This table reports the maximum zone-centre phonon frequency without LO shift and minimum optical phonon frequency of 13 crystals of three elements, calculated with MACE-MPA-0 using MACE 0.3.16. As for the mean atomic mass, it is fixed by the formula and does not depend on the calculations.

| crystal | mean atomic mass (u) | max. phonon at Γ, no LO shift (cm⁻¹) | min. optical phonon at Γ (cm⁻¹) |
|---|---|---|---|
| Nb3GeO8 (P4/mmm) | 39.9 | 585 | -192.10 |
| GaBiN2 (R-3m) | 76.7 | 435 | -190.17 |
| Ge4SnC (P2_1) | 70.2 | 472 | 56.84 |
| TiWO5 (Amm2) | 44.5 | 800 | -364.57 |
| Zr2GeO6 (C222) | 39.0 | 865 | -37.75 |
| Ti3NbC4 (R-3m) | 35.6 | 708 | 146.59 |
| Y3GaN4 (R-3m) | 49.1 | 545 | 63.38 |
| TaAl3Cu2 (P4mm) | 64.8 | 274 | 62.17 |
| Ti2Si3C5 (R3m) | 24.0 | 763 | 84.98 |
| SrCuSb (P6_3/mmc) | 91.0 | 162 | 65.20 |
| Ge2Bi2S5 (Cm) | 80.4 | 245 | -109.58 |
| Li8Se3O (Pm-3m) | 25.7 | 479 | -176.23 |
| HfNbO4 (R-3m) | 55.9 | 532 | 93.97 |

No clear relation between the mean atomic mass and the minimum optical phonon frequency is apparent in this table. Among these crystals, Ti3NbC4 has the highest minimum optical phonon frequency, 146.59 cm⁻¹, and TiWO5 the lowest minimum optical phonon frequency, -364.57 cm⁻¹. On average, crystals that contain carbon (3 of them) show a minimum optical phonon frequency of 96.14 cm⁻¹, and the others one of -78.57 cm⁻¹. By convention, the phonon frequencies below report imaginary modes as negative numbers, and these mark the structure as unstable in this form.